# Calculated band gaps of crystals that contain magnesium

Below are 15 crystals that contain magnesium. Their band gaps come from HSE06@PBE calculations run in GPAW. Structural relaxation was done first, with PBEsol, and the calculations here were run on the resulting structures. Mean atomic masses are given for comparison. They follow from the formula and are not an output of the calculations.

| crystal | structure | mean atomic mass (u) | band gap (eV) |
|---|---|---|---|
| Mg3ZnSe4 | P-43m | 56.8 | 3.1 |
| MgZnAs2O7 | C2 | 32.0 | 4.5 |
| Mg2TeS | P3m1 | 52.1 | 2.2 |
| MgSiSb2 | I-42d | 74.0 | 1.4 |
| Mg2HgSe2S | I-4m2 | 73.2 | 2.0 |
| MgZnCd2S4 | I-4 | 55.3 | 2.9 |
| MgZnTe2 | Cm | 86.2 | 2.4 |
| Mg3ZnGe4O12 | C2 | 31.0 | 4.3 |
| Mg3ZnHg2Se6 | P1 | 84.4 | 1.9 |
| MgZn3S4 | Pmn2_1 | 43.6 | 3.7 |
| Mg2Zn2Te3S | Pm | 74.3 | 1.4 |
| Mg3CdSe3S | R3m | 56.8 | 3.0 |
| SrMg2F6 | P-3m1 | 27.8 | 8.2 |
| MgZnO2 | Pmm2 | 30.4 | 3.3 |
| Mg2Si2AsP3 | C2 | 34.1 | 1.9 |

As a tendency, the crystals with the higher mean atomic masses are those with the smaller band gaps, with some exceptions. Compare Mg3ZnSe4 and Mg2Si2AsP3: the mean atomic mass is 56.8 u for Mg3ZnSe4 and 34.1 u for Mg2Si2AsP3, while the band gap is 3.1 eV and 1.9 eV. So here the higher mean atomic mass goes with the larger band gap. MgZnTe2 and MgSiSb2 likewise do not follow the pattern. MgZnTe2 has a higher mean atomic mass than MgSiSb2 (86.2 u and 74.0 u), while its band gap is larger, at 2.4 eV for MgZnTe2 and 1.4 eV for MgSiSb2. Whether every crystal listed here can actually be made is not something these calculations tell us. Some are known only on paper.